**Elastic constant C12 and volume per atom in a set of crystals of space group P3m1**

The following table contains calculated values: the elastic constant C12 and volume per atom of 12 crystals of space group P3m1, obtained with MACE-MPA-0 in MACE.

```
crystal,C12 (GPa),volume per atom (Å³)
MgHg2Te3,27,36.3
SrZn2SbAs,31,25.5
TlAgSe2,33,30.3
GePb3C2,34,22.7
Mg2Cd2TeS3,37,27.0
GaAuSe2,37,26.3
LiSbS2,45,26.6
Mg2Zn3CdS6,47,22.2
GaB2As2P,57,15.9
AlCuAg,72,15.2
NdYO3,133,14.8
Al4Co3Ni4,141,12.1
```

Of the crystals listed, Al4Co3Ni4 has the highest elastic constant C12, 141 GPa, and MgHg2Te3 the lowest, 27 GPa. A tendency can be seen in the table: a larger volume per atom mostly comes with a lower elastic constant C12.

Compare Mg2Cd2TeS3 with SrZn2SbAs. The volume per atom is larger for Mg2Cd2TeS3 (27.0 Å³, against 25.5 Å³), while the elastic constant C12 of Mg2Cd2TeS3 is higher (37 GPa, against 31 GPa). The tendency is also not followed by LiSbS2 and GePb3C2. In this pair it is LiSbS2 that has the larger volume per atom, at 26.6 Å³ compared with 22.7 Å³ for GePb3C2. Its elastic constant C12, however, is higher, amounting to 45 GPa as against 34 GPa.